Computed density of states near the Fermi level and surface energy for films with (100) faces that contain lead

The values in this table come from PBE calculations in Quantum ESPRESSO and cover the density of states near the Fermi level and surface energy of 9 films with (100) faces that contain lead.

```
crystal         crystal structure    film  DOS within 0.2 eV of the Fermi level (states/eV per atom)  surface energy (J/m²)
Sr2Pb3(100)                P4/mbm  16.9 Å                                                      0.587                   0.48
GePb2(100)                  I-4m2   7.0 Å                                                      0.265                   0.32
PdPb2(100)                 I4/mcm  10.5 Å                                                      0.653                   0.50
PdSn2Pb2(100)                P2/c  18.1 Å                                                      0.452                   0.27
AuSn2Pb2(100)                Aea2  10.4 Å                                                      0.490                   0.38
Ge3SnPb2(100)               I-4m2   6.7 Å                                                      0.395                   0.50
ZnCu2PbS4(100)                I-4  13.9 Å                                                      0.683                   0.63
CaMn2Pb2(100)              I4/mmm   4.5 Å                                                      0.736                   0.61
Pd2PbAs2(100)              P4/nmm   4.4 Å                                                      0.465                   0.36
```

Ranking the crystals by density of states near the Fermi level and by surface energy gives broadly similar orders, with a higher density of states near the Fermi level usually meaning a higher surface energy. The tendency does not hold between AuSn2Pb2(100) and Ge3SnPb2(100): the density of states near the Fermi level is 0.490 states/eV per atom for AuSn2Pb2(100) and 0.395 states/eV per atom for Ge3SnPb2(100), but the surface energy is 0.38 J/m² for AuSn2Pb2(100) and 0.50 J/m² for Ge3SnPb2(100), so AuSn2Pb2(100) has the lower surface energy. The highest density of states near the Fermi level belongs to CaMn2Pb2(100) (0.736 states/eV per atom), the lowest to GePb2(100) (0.265 states/eV per atom).